### Point defects in crystals that contain antimony: computed distance to the site's neighbours and change in volume per atom

Collected here are the distance to the site's neighbours and change in volume per atom of 8 point defects in crystals that contain antimony, as obtained from PBE calculations in VASP.

```
crystal      crystal structure                                                               defect  mean distance to neighbours (Å)  change in volume (%)
In3SbP2                   C222                                                               25% Si                            2.617                  0.97
GaSb               zinc blende                                                               25% Sn                            2.900                  8.79
In4Sb3P                  P-43m                                                             12.5% Zn                            2.634                 -3.43
InSb                    Cmc2_1                    25% Ti, +3.6% biaxial strain in the (11-20) plane                            2.809                 -2.54
RuSb2                     Pnnm  Pd-doped, −2.4% biaxial strain in the (001) plane, cell of 24 atoms                            2.667                  1.76
Al3Ga3SbAs5               P3m1                                                             11.1% Si                            2.439                  0.07
KSb2                      C2/m                                                             16.7% Sr                            3.854                 -2.20
Al6SbAs2P3                P3m1                                                             12.5% Si                            2.399                 -0.14
```

KSb2 with 16.7% Sr has the largest distance to the site's neighbours in the table, 3.854 Å, and Al6SbAs2P3 with 12.5% Si the smallest distance to the site's neighbours, 2.399 Å. Within this set, the distance to the site's neighbours and the change in volume per atom do not follow each other in any clear way.